# Point defects in crystals that contain nitrogen: distance to the site's neighbours, change in volume per atom and density of states near the Fermi level

Calculated distance to the site's neighbours, change in volume per atom and density of states near the Fermi level for 15 point defects in crystals that contain nitrogen. Method: r2SCAN+rVV10. Code: unnamed code.

| crystal | crystal structure | defect | mean distance to neighbours (Å) | change in volume (%) | DOS within 0.4 eV of the Fermi level (states/eV per atom) |
|---|---|---|---|---|---|
| Ti2AlN | P6_3/mmc | Se-doped, cell of 32 atoms | 2.3175 | 4.456 | 0.4 |
| HfTi2N3 | P2/m | S-doped, cell of 24 atoms | 2.3714 | 4.596 | 0.4 |
| Zr2Ti3N5 | R-3m | 6.67% O | 2.2649 | 0.413 | 0.4 |
| MoN | P6_3mc | W-doped, cell of 32 atoms | 2.1546 | 0.041 | 0.4 |
| Ti7C3N4 | R3m | 25% S | 2.5084 | 7.788 | 0.4 |
| Zr2Hf2TiN5 | R3m | Sn-doped, cell of 40 atoms | 2.2235 | 0.806 | 0.3 |
| W2N3 | P6_3/mmc | O-doped, cell of 40 atoms | 2.0573 | -0.082 | 0.3 |
| TaWN2 | Pmm2 | 16.7% C | 2.1959 | 0.414 | 0.3 |
| NbMo3C2N2 | P3m1 | B-doped, cell of 32 atoms | 2.2165 | 0.587 | 0.3 |
| VMoN2 | P6_3/mmc | W-doped, cell of 32 atoms | 2.0812 | 1.139 | 0.3 |
| ZrHf2Ta3N6 | P3m1 | S-doped, cell of 48 atoms | 2.3784 | 2.005 | 0.3 |
| Sc4InN3 | P6_3/mmc | V-doped, cell of 48 atoms | 2.0382 | -1.296 | 0.3 |
| NbN | NiAs type | Co-doped, cell of 48 atoms | 2.2156 | -0.537 | 0.2 |
| Al5GaAs3N3 | P3m1 | 5% Hg | 2.4325 | 1.364 | 0.1 |
| Al2Ga4PN5 | P3m1 | Sn-doped, cell of 48 atoms | 2.1032 | 2.248 | 0.1 |

For change in volume per atom, Ti7C3N4 with 25% S is at the top with 7.788 % and V-doped Sc4InN3 at the bottom with -1.296 %. Most crystals here follow one pattern. The larger the change in volume per atom, the larger the distance to the site's neighbours. A few break it. Sn-doped Al2Ga4PN5 is an exception with respect to Zr2Ti3N5 with 6.67% O. Its change in volume per atom is larger (2.248 % against 0.413 %), but its distance to the site's neighbours is smaller (2.1032 Å against 2.2649 Å). Of these crystals, 5 contain titanium. Their changes in volume per atom average 3.612 %, against 0.588 % for the others.